We calculate the mean nearest-neighbour distance and density of 15 crystals that contain phosphorus with SevenNet-l3i5, running SevenNet 0.13.0, and collect the results in this table. The mean atomic mass column needs only the formula of each crystal, not a calculation.

| crystal | mean nearest-neighbour distance (Å) | density (g/cm³) | mean atomic mass (u) |
|---|---|---|---|
| AlGaIn4Bi4P2 (C222) | 2.728 | 6.0 | 121 |
| Ga3In5Sb5P3 (Pm) | 2.601 | 5.1 | 93 |
| AlGa2P2N (Imm2) | 2.170 | 4.0 | 40 |
| Ga3AsP2 (I-4m2) | 2.400 | 4.4 | 58 |
| Mn6Ga2Fe6AsP (I-42m) | 2.515 | 7.9 | 57 |
| Ge3P4 (I-43d) | 2.369 | 4.1 | 49 |
| GaIn4As4P (R3m) | 2.583 | 5.1 | 86 |
| BP (wurtzite) | 1.964 | 3.0 | 21 |
| GaAlP2 (Pmm2) | 2.377 | 3.2 | 40 |
| GaIn2SbP2 (P3m1) | 2.540 | 4.8 | 81 |
| ScPO4 (I-4) | 1.612 | 1.8 | 23 |
| Ga4AsP3 (Amm2) | 2.392 | 4.3 | 56 |
| Sr2NiCuP2 (P-6m2) | 2.610 | 4.8 | 60 |
| Ca3AsP (Pmm2) | 2.890 | 2.3 | 45 |
| Mn2Cu2AsP (P4mm) | 2.347 | 7.3 | 57 |

The table's highest density belongs to Mn6Ga2Fe6AsP (7.9 g/cm³), its lowest to ScPO4 (1.8 g/cm³). Crystals with a higher density mostly have a higher mean atomic mass as well. Mn6Ga2Fe6AsP breaks the pattern relative to Ga3In5Sb5P3. Its density is higher (7.9 g/cm³ against 5.1 g/cm³), while its mean atomic mass is lower (57 u against 93 u). More room per atom explains why Ga3In5Sb5P3 falls below Mn6Ga2Fe6AsP in density even with heavier atoms: the volume per atom is 30.1 Å³ for Ga3In5Sb5P3 and 12.0 Å³ for Mn6Ga2Fe6AsP. One more exception comes from Mn2Cu2AsP and GaIn2SbP2. Although Mn2Cu2AsP has the higher density, 7.3 g/cm³ compared with 4.8 g/cm³, its mean atomic mass of 57 u is lower than the 81 u of GaIn2SbP2. GaIn2SbP2 is less dense than Mn2Cu2AsP despite its heavier atoms. The reason is the volume per atom, 27.6 Å³ for GaIn2SbP2 against 13.0 Å³ for Mn2Cu2AsP.

These results describe crystals that may or may not be made in practice, and some of them exist only on paper.